# Data on crystals that contain iridium: mean nearest-neighbour distance and density

For 16 crystals that contain iridium, the mean nearest-neighbour distance and density were calculated with SCAN using VASP, and the results are given below. The mean atomic mass is taken from the formula rather than from the calculations.

```
crystal	mean nearest-neighbour distance (Å)	mean atomic mass (u)	density (g/cm³)
CoNiIrSi6 (I4mm)	2.3274	53.2	6.6
V2NiIrSi2 (R3m)	2.3657	68.2	7.9
Al2Ir (antifluorite)	2.5188	82.1	8.3
Ga6CoIr (Pmn2_1)	2.3610	83.7	8.6
Al4Ir2Ru2Mo (P3m1)	2.4717	87.8	8.9
IrSb3 (Im-3)	2.6077	139.4	9.3
IrO2 (rutile)	1.9563	74.7	11.7
Co3Ir (P-6m2)	2.4742	92.3	13.2
PdIrGe (P4/nmm)	2.3971	123.8	13.4
Ni2Cu3PtIr3 (P31m)	2.5490	120.0	15.9
LaIr3 (R-3m)	2.7016	178.9	16.6
CeIr3 (R-3m)	2.7090	179.2	17.4
GdIr3 (R-3m)	2.6852	183.5	17.9
IrRu (P-3m1)	2.6223	146.6	18.1
PdIr2 (I4/mmm)	2.6313	163.6	19.4
MnIr3 (P6_3/mmc)	2.6189	157.9	19.8
```

Crystals with a higher mean atomic mass mostly have a larger mean nearest-neighbour distance as well. PdIrGe and Al2Ir go against this tendency. The mean atomic mass of PdIrGe is higher (123.8 u against 82.1 u), yet its mean nearest-neighbour distance is smaller: 2.3971 Å against 2.5188 Å. At 2.7090 Å, the mean nearest-neighbour distance of CeIr3 is the largest in the table. The smallest is that of IrO2, at 1.9563 Å.